The following table holds 12 films that contain iron together with their maximum atomic spin moment and density of states near the Fermi level, all calculated by me with PW91 in FLEUR MaX-R8.1. I did not relax the structures again, as this had been done beforehand with PBE.

```
crystal	crystal structure	film	max. spin moment of an atom (μB)	DOS within 0.2 eV of the Fermi level (states/eV per atom)
Fe3CoPd(0001)	–	8 Å, Pd at the surface	2.86	0.99
Mn2Fe4Ni3(10-10)	–	10 Å, Mn at the surface	3.62	1.10
Fe2Co(001)	Fmmm	12.1 Å	2.71	0.79
Mn2Fe3Ni5(110)	–	9 Å, Mn at the surface	3.79	0.81
Fe3Si(110)	Fm-3m	7.9 Å	2.63	0.93
Fe3Ni3Pt2(111)	–	9 Å, Ni at the surface	2.88	1.00
FeCo2(0001)	CdI2 type	18.5 Å	2.52	1.19
AlFeRh2(110)	–	8 Å, Fe at the surface	3.22	0.66
Al2Fe3Ni5(110)	–	9 Å, Al at the surface	2.61	0.79
Fe3Pt(111)	–	9 Å, Fe at the surface	2.87	1.22
FeCoRu(001)	–	12 Å, Ru at the surface	2.52	1.43
Mn3Fe3Pt2(111)	–	9 Å, Mn at the surface	3.50	1.13
```

I looked for a connection between the maximum atomic spin moment and the density of states near the Fermi level but see none that is clear. Split into two groups, the table gives a mean maximum atomic spin moment of 3.64 μB for the 3 crystals that contain manganese and 2.76 μB for all others.